## Calculated volume per atom, density and minimum direct gap for crystals that contain silver

Take 8 crystals that contain silver. Their volume per atom, density and minimum direct gap were worked out with LDA in SIESTA 5.4.2, and that is what the table shows.

```json
[
  {"crystal": "AgI (wurtzite)", "volume per atom (Å³)": 32.73, "density (g/cm³)": 6.0, "minimum direct gap (eV)": 1.39},
  {"crystal": "AgSbSe2 (P3m1)", "volume per atom (Å³)": 28.05, "density (g/cm³)": 5.7, "minimum direct gap (eV)": 0.39},
  {"crystal": "InAgSeS (Cc)", "volume per atom (Å³)": 25.07, "density (g/cm³)": 5.5, "minimum direct gap (eV)": 0.16},
  {"crystal": "CuAgBr2 (P3m1)", "volume per atom (Å³)": 24.10, "density (g/cm³)": 5.7, "minimum direct gap (eV)": 0.68},
  {"crystal": "InAgS2 (R3m)", "volume per atom (Å³)": 21.00, "density (g/cm³)": 5.7, "minimum direct gap (eV)": 0.65},
  {"crystal": "AgBiNCl (R3m)", "volume per atom (Å³)": 18.59, "density (g/cm³)": 8.2, "minimum direct gap (eV)": 1.31},
  {"crystal": "AgBiO2 (C2/m)", "volume per atom (Å³)": 17.49, "density (g/cm³)": 8.3, "minimum direct gap (eV)": 1.66},
  {"crystal": "AgPO3 (R-3)", "volume per atom (Å³)": 10.17, "density (g/cm³)": 6.1, "minimum direct gap (eV)": 1.40}
]
```

AgBiO2 comes out with the highest density in the table, 8.3 g/cm³, while InAgSeS has the lowest, 5.5 g/cm³. Looking across the table, a higher density tends to come with a larger minimum direct gap. The tendency does not hold for every pair. AgBiNCl has the higher density (8.2 g/cm³ against 6.0 g/cm³ for AgI), yet its minimum direct gap of 1.31 eV is smaller than that of AgI, at 1.39 eV. With LDA, volumes usually come out slightly smaller than measured, which makes the densities slightly too high.